Data brief: mean nearest-neighbour distance, minimum direct gap, effective electron mass and formation energy of crystals of three elements

This brief covers 7 crystals of three elements. For each, it gives mean nearest-neighbour distance, minimum direct gap, effective electron mass and formation energy. The values come from r2SCAN calculations run in the unnamed code.

| crystal | structure | mean nearest-neighbour distance (Å) | minimum direct gap (eV) | electron mass (mₑ) | formation energy (eV/atom) |
|---|---|---|---|---|---|
| SrMgO2 | Cmcm | 2.117 | 4.4 | 0.374 | −2.865 |
| Hf2GeN4 | I-42d | 1.916 | 2.1 | 0.547 | −1.198 |
| Ag2PbO2 | I4_1/amd | 2.165 | 1.6 | 0.319 | −0.457 |
| Al3Sb2As | Imm2 | 2.538 | 1.5 | 0.357 | −0.370 |
| Si4PbC5 | R3m | 1.904 | 1.2 | 0.432 | 0.174 |
| In4Te5O | Cm | 2.546 | 1.1 | 0.191 | −0.559 |
| GaCuTe2 | I-42d | 2.590 | 0.7 | 0.073 | −0.346 |

The trend is negative. A larger mean nearest-neighbour distance usually comes with a smaller effective electron mass. Hf2GeN4 and Si4PbC5 form an exception. Hf2GeN4 has a larger mean nearest-neighbour distance (1.916 Å against 1.904 Å). Its effective electron mass is larger all the same (0.547 mₑ against 0.432 mₑ). GaCuTe2 has the largest mean nearest-neighbour distance in the table: 2.590 Å. Si4PbC5 has the smallest: 1.904 Å.